For 13 crystals of space group Cm that contain phosphorus, the band gap and formation energy given below were obtained from LDA calculations carried out in CP2K. Of the quantities in the table, the mean atomic mass alone is fixed by the formula and is not a calculated result.

| crystal | band gap (eV) | formation energy (eV/atom) | mean atomic mass (u) |
|---|---|---|---|
| AlB4PN4 | 0.43 | -0.89 | 15.7 |
| Al2B3PN4 | 0.15 | -0.94 | 17.3 |
| Al6AsP5 | 1.43 | -0.61 | 32.6 |
| AlGaBP3 | 0.00 | -0.14 | 33.4 |
| Al6As5P | 1.47 | -0.52 | 47.3 |
| Ag2PS4N | 0.00 | 0.09 | 48.6 |
| Al2GaIn2P5 | 1.44 | -0.42 | 50.8 |
| AlGa2InAsP3 | 1.23 | -0.39 | 56.1 |
| AlGaIn3AsP4 | 0.82 | -0.32 | 64.0 |
| Cd2Si2P3I3 | 0.00 | -0.20 | 75.5 |
| Ga5InSb3P3 | 0.00 | -0.19 | 76.8 |
| AlIn4As3P2 | 0.29 | -0.27 | 77.3 |
| In4SbAsP2 | 0.00 | -0.17 | 89.7 |

A larger band gap is, for most entries, accompanied by a lower formation energy. This does not apply to every pair. Al2GaIn2P5 has a larger band gap than Al2B3PN4 (1.44 eV and 0.15 eV) and nevertheless a higher formation energy (-0.42 eV/atom and -0.94 eV/atom). The comparison of Al6As5P with AlB4PN4 also departs from the trend. Although the band gap of Al6As5P is larger (1.47 eV compared with 0.43 eV), its formation energy of -0.52 eV/atom is higher than the -0.89 eV/atom found for AlB4PN4. The mean band gap is 0.81 eV for the 9 crystals that contain aluminium and 0.00 eV for all other crystals in the table.

It is usual for LDA to give band gaps smaller than those measured.